Crystals of space group P3m1 that contain iodine: formation energy and band gap

The table below lists the formation energy and band gap of 10 crystals of space group P3m1 that contain iodine. All values were calculated with rev-vdW-DF2 using Quantum ESPRESSO.

<table>
<tr><th>crystal</th><th>formation energy (eV/atom)</th><th>band gap (eV)</th></tr>
<tr><td>SiAsI</td><td>-0.04</td><td>0.000</td></tr>
<tr><td>Ga2PI</td><td>-0.21</td><td>0.000</td></tr>
<tr><td>GaInSbI</td><td>-0.12</td><td>0.000</td></tr>
<tr><td>AuBIN</td><td>0.69</td><td>0.000</td></tr>
<tr><td>TiAsI</td><td>-0.75</td><td>0.755</td></tr>
<tr><td>HgPb2I6</td><td>-0.77</td><td>1.226</td></tr>
<tr><td>ZnPb2I6</td><td>-0.83</td><td>1.397</td></tr>
<tr><td>Ba3SnI8</td><td>-1.75</td><td>1.591</td></tr>
<tr><td>Sr3SnI8</td><td>-1.74</td><td>1.921</td></tr>
<tr><td>Ca3SnI8</td><td>-1.70</td><td>2.077</td></tr>
</table>

The series Ca3SnI8 2.077 eV, Sr3SnI8 1.921 eV, Ba3SnI8 1.591 eV differs in a single element, taken further down the same group each time. Along it the band gap drops at every step. The formation energy and the band gap tend to move in opposite directions: where the formation energy is higher, the band gap is mostly smaller. The tendency is not without exceptions. Compare Ca3SnI8 with Ba3SnI8: the formation energy of Ca3SnI8, -1.70 eV/atom, is higher than the -1.75 eV/atom of Ba3SnI8, and yet the band gap of Ca3SnI8, 2.077 eV, is larger than that of Ba3SnI8, 1.591 eV. On average, the band gap is 1.863 eV for the 3 crystals that contain tin and 0.483 eV for the rest.